Here are 12 point defects in crystals that contain iron with their maximum shift of a host atom, density of states near the Fermi level and maximum atomic spin moment. Every value comes from a PBE calculation run in the unnamed code.

<table>
<tr><th>crystal</th><th>crystal structure</th><th>defect</th><th>max. shift of a host atom (Å)</th><th>DOS within 0.4 eV of the Fermi level (states/eV per atom)</th><th>max. spin moment of an atom (μB)</th></tr>
<tr><td>FeGe</td><td>P6/mmm</td><td>C interstitial, cell of 37 atoms</td><td>1.092</td><td>0.724</td><td>1.81</td></tr>
<tr><td>Ga4FeAgSe8</td><td>C2</td><td>Fe interstitial, cell of 29 atoms</td><td>0.203</td><td>0.297</td><td>3.13</td></tr>
<tr><td>FeCoB2</td><td>Pmn2_1</td><td>Co-on-B antisite (site 2 of 2), cell of 32 atoms</td><td>0.159</td><td>0.717</td><td>1.55</td></tr>
<tr><td>AlFe2Co</td><td>P4/mmm</td><td>Fe vacancy, cell of 31 atoms</td><td>0.079</td><td>0.880</td><td>2.49</td></tr>
<tr><td>TiFeB2</td><td>Pmn2_1</td><td>Fe-on-Ti antisite, cell of 32 atoms</td><td>0.070</td><td>0.570</td><td>1.84</td></tr>
<tr><td>FeTe2</td><td>Pnnm</td><td>Fe vacancy, cell of 23 atoms</td><td>0.067</td><td>0.485</td><td>0.13</td></tr>
<tr><td>FeCo</td><td>R-3m</td><td>Co vacancy, cell of 31 atoms</td><td>0.059</td><td>1.157</td><td>2.60</td></tr>
<tr><td>FePt</td><td>R-3m</td><td>Pt vacancy, cell of 31 atoms</td><td>0.055</td><td>0.978</td><td>2.98</td></tr>
<tr><td>FeNi4</td><td>I4/m</td><td>Fe-on-Ni antisite, cell of 30 atoms</td><td>0.053</td><td>1.112</td><td>2.80</td></tr>
<tr><td>MnFeNi</td><td>I4mm</td><td>Ni-on-Mn antisite, cell of 54 atoms</td><td>0.053</td><td>1.147</td><td>2.62</td></tr>
<tr><td>Fe8CN</td><td>Fm-3m</td><td>C-on-N antisite, cell of 40 atoms</td><td>0.021</td><td>1.074</td><td>3.04</td></tr>
<tr><td>MnFePd6</td><td>Fm-3m</td><td>Pd-on-Mn antisite, cell of 32 atoms</td><td>0.019</td><td>0.953</td><td>3.92</td></tr>
</table>

The C interstitial in FeGe has the largest maximum shift of a host atom in the table, at 1.092 Å, and the Pd-on-Mn antisite in MnFePd6 the smallest, at 0.019 Å. Look down the table and a trend appears: crystals whose maximum shift of a host atom is larger usually have a density of states near the Fermi level that is lower. Compare the Co vacancy in FeCo with the Pd-on-Mn antisite in MnFePd6. The Co vacancy in FeCo has a larger maximum shift of a host atom, 0.059 Å against 0.019 Å, and still its density of states near the Fermi level, at 1.157 states/eV per atom, is higher than that of the Pd-on-Mn antisite in MnFePd6, at 0.953 states/eV per atom.